# Results for crystals of space group P2_1/m: density and volume per atom

Listed below are 8 crystals of space group P2_1/m together with their density and volume per atom, as obtained from calculations with PET-OMAD-S in UPET 0.3.1. Unlike the other columns, the mean atomic mass is derived from the formula alone and not from the calculations.

| crystal | density (g/cm³) | mean atomic mass (u) | volume per atom (Å³) |
|---|---|---|---|
| TaNb | 12.91 | 137 | 17.6 |
| Cu2PdSn | 10.12 | 88 | 14.5 |
| AgBi2S3Cl | 6.91 | 94 | 22.6 |
| Mo2SbS2 | 6.83 | 76 | 18.4 |
| In6Se7 | 6.27 | 96 | 25.3 |
| NbMoS3 | 5.70 | 57 | 16.6 |
| YSc2N3 | 5.01 | 37 | 12.2 |
| SiGe3 | 4.65 | 61 | 22.0 |

In general, the density is higher where the mean atomic mass is higher. The trend does not hold for all pairs. The mean atomic mass of In6Se7 is higher than that of Cu2PdSn (96 u against 88 u), but its density is lower (6.27 g/cm³ against 10.12 g/cm³). The lower density of In6Se7, despite its heavier atoms, is explained by the space they occupy. The volume per atom is 25.3 Å³, compared with 14.5 Å³ for Cu2PdSn, and this more than offsets the difference in mass.